The electron affinity, ionisation energy and band gap of 10 films with (11-20) faces were computed at the PBE0@PBE level with GPAW 26.7.0. The table below collects the results. These calculations started from structures that had already been relaxed with PBEsol.

\begin{tabular}{lrrrrr}
\hline
crystal & crystal structure & film & electron affinity (eV) & ionisation energy (eV) & band gap (eV) \\
\hline
BeO(11-20) & wurtzite & 13.5 Å & 0.7 & 9.049 & 8.4 \\
Mg2PCl(11-20) & P-6m2 & 9.0 Å & 2.6 & 5.917 & 3.4 \\
Al2O3(11-20) & R-3 & 4.8 Å & 2.7 & 8.728 & 6.0 \\
Mg3P2(11-20) & P-3m1 & 12.4 Å & 2.8 & 5.047 & 2.3 \\
Zn2SeS(11-20) & R3m & 7.8 Å & 3.0 & 6.988 & 4.0 \\
Zn3SeS2(11-20) & P3m1 & 5.8 Å & 3.0 & 7.035 & 4.0 \\
Si(11-20) & P6\_3/mmc & 15.3 Å, H-capped & 3.1 & 5.186 & 2.1 \\
GaN(11-20) & wurtzite & 11.1 Å & 3.3 & 7.102 & 3.8 \\
AlInAs2(11-20) & R3m & 8.3 Å & 3.4 & 5.875 & 2.4 \\
AlTlAsP(11-20) & P3m1 & 8.2 Å & 3.6 & 6.016 & 2.4 \\
\hline
\end{tabular}

Crystals with a larger band gap mostly had a higher ionisation energy as well. Against this tendency, the ionisation energy of Zn2SeS(11-20) (6.988 eV) was lower than that of GaN(11-20) (7.102 eV), even though its band gap was larger (4.0 eV against 3.8 eV). At 8.4 eV, BeO(11-20) showed the largest band gap of the table. Si(11-20) showed the smallest band gap, at 2.1 eV.